Below are 6 crystals that contain gallium with their mean nearest-neighbour distance, density of states near the Fermi level and density, as calculated using SIESTA 5.4.2 with PBE. The column for mean atomic mass follows from each formula and is not an output of the calculations.

```
crystal            mean nearest-neighbour distance (Å)  DOS within 0.2 eV of the Fermi level (states/eV per atom)  mean atomic mass (u)  density (g/cm³)
SrGa2Sn2 (Imm2)                                 2.9163                                                      0.403                    93              5.5
SrGaAg2 (R-3m)                                  2.8743                                                      0.505                    93              6.2
GaInAs2 (R-3m)                                  2.7729                                                      0.587                    84              6.3
BaZrGa2Pb2 (Amm2)                               2.9878                                                      0.538                   130              7.4
Ga2Cu3Ag3 (P-6m2)                               2.7273                                                      0.314                    82              8.9
GaRu (CsCl type)                                2.6308                                                      0.959                    85             10.1
```

As a general tendency, a higher mean atomic mass goes with a larger mean nearest-neighbour distance in this table. Compare GaRu with GaInAs2. The mean atomic mass of GaRu is higher (85 u against 84 u), yet its mean nearest-neighbour distance (2.6308 Å) is smaller than that of GaInAs2 (2.7729 Å). The largest mean nearest-neighbour distance in the table belongs to BaZrGa2Pb2 (2.9878 Å), the smallest to GaRu (2.6308 Å).